Crystals of space group C2/m that contain copper compared by lattice parameter b, Debye temperature and volume per atom

Below are lattice parameter b, Debye temperature and volume per atom for 10 crystals of space group C2/m that contain copper. All numbers come from MEAM calculations run in LAMMPS.

```
crystal   b (Å)  elastic Debye temperature (K)  volume per atom (Å³)
Co7Cu    3.5630                            450                 11.23
Co2Cu    2.5227                            417                 11.48
Ni3Cu4   2.5253                            407                 11.41
Ni2Cu3   3.5780                            404                 11.44
CoCu2    2.5258                            383                 11.71
NiCu6    2.5443                            370                 11.66
CoCu4    2.5377                            367                 11.76
Cu6Pt    2.6143                            301                 12.36
Cu5Pt    2.6227                            300                 12.46
Cu2Pd5   2.7502                            276                 13.65
```

Broadly, where the Debye temperature is higher, the volume per atom is smaller. Co2Cu and Ni3Cu4 go against this: Co2Cu has the higher Debye temperature (417 K against 407 K), yet its volume per atom is larger, 11.48 Å³ against 11.41 Å³. Between Co7Cu (11.23 Å³) and Cu2Pd5 (13.65 Å³) lies the whole spread of volume per atom in this table.